This brief covers 11 carbon-doped crystals. Their change in volume per atom, substitution energy and distance to the site's neighbours were calculated with SevenNet-0, run in SevenNet 0.13.0.

| crystal | crystal structure | defect | change in volume (%) | substitution energy (eV) | mean distance to neighbours (Å) |
|---|---|---|---|---|---|
| Al2InN3 | Cm | C-doped, cell of 36 atoms | 0.9 | 3.38 | 2.027 |
| LiRhB2 | P-6m2 | C-doped, cell of 24 atoms | 1.8 | 0.63 | 1.462 |
| GaSb | zinc blende | C-doped, cell of 32 atoms | −3.7 | 3.38 | 2.210 |
| HfTi4N5 | R-3m | C-doped, cell of 40 atoms | 0.4 | 1.59 | 2.190 |
| Ga3AlN4 | P3m1 | C-doped, cell of 32 atoms | 0.6 | 2.94 | 1.956 |
| Sc5AlN6 | C2/m | C-doped, cell of 24 atoms | 1.6 | 3.53 | 2.254 |
| MoN | P6_3/mmc | C-doped, cell of 32 atoms | 0.4 | 0.40 | 2.136 |
| ScIn3N4 | P-43m | C-doped, cell of 32 atoms | 0.8 | 2.72 | 2.199 |
| TaNb2N3 | P-6m2 | C-doped, cell of 24 atoms | 0.5 | 1.73 | 2.237 |
| GaAs | wurtzite | C-doped, cell of 36 atoms | −3.1 | 2.90 | 2.078 |
| MgSnN2 | R3m | C-doped, cell of 28 atoms | 0.8 | 3.08 | 2.198 |

- In this table the distance to the site's neighbours and the change in volume per atom show no clear relation.
- C-doped GaSb (2.210 Å) and C-doped ScIn3N4 (2.199 Å) differ little in distance to the site's neighbours. Their change in volume per atom, however, is −3.7 % and 0.8 % respectively.
- Crystals that contain gallium (3 in the table) average −2.1 % in change in volume per atom, and the rest 0.9 %.

The defects are neutral, and their energies are for atoms exchanged with the pure elements.